### Computed mean nearest-neighbour distance, formation energy and density for crystals of space group R3m

The entries in the table are the mean nearest-neighbour distance, formation energy and density of 9 crystals of space group R3m, computed with rVV10 in the unnamed plane-wave code. The mean atomic mass is simply obtained from the formula, whereas the other values come from the calculations.

```
crystal      mean nearest-neighbour distance (Å)  formation energy (eV/atom)  mean atomic mass (u)  density (g/cm³)
ZnIn2P2I2                                 2.6878                     −0.2710                 87.25             4.67
GeBi2Te4                                  3.0759                     −0.1799                143.00             6.96
Zr3Si4Ge4C3                               2.2180                      0.1986                 50.90             4.78
GeSn5C4                                   2.2714                      0.7558                 71.42             6.22
ZnIn2P2Br2                                2.6143                     −0.3586                 73.83             4.29
Zn3GeO4                                   2.0129                     −1.3875                 41.60             5.36
ZnAl2P2I2                                 2.5686                     −0.3618                 62.16             3.75
WTeS                                      2.5621                     −0.3724                114.50             8.56
ZnIn2P2Cl2                                2.6042                     −0.4168                 61.12             3.83
```

The mean nearest-neighbour distance and the mean atomic mass go roughly hand in hand: a larger mean nearest-neighbour distance usually comes with a higher mean atomic mass. ZnIn2P2Br2 and WTeS show that the rule can fail. The mean nearest-neighbour distance is larger for ZnIn2P2Br2 (2.6143 Å) than for WTeS (2.5621 Å), whereas the mean atomic mass is lower for ZnIn2P2Br2 (73.83 u) than for WTeS (114.50 u). Of the crystals listed, GeBi2Te4 has the largest mean nearest-neighbour distance, 3.0759 Å, and Zn3GeO4 the smallest, 2.0129 Å.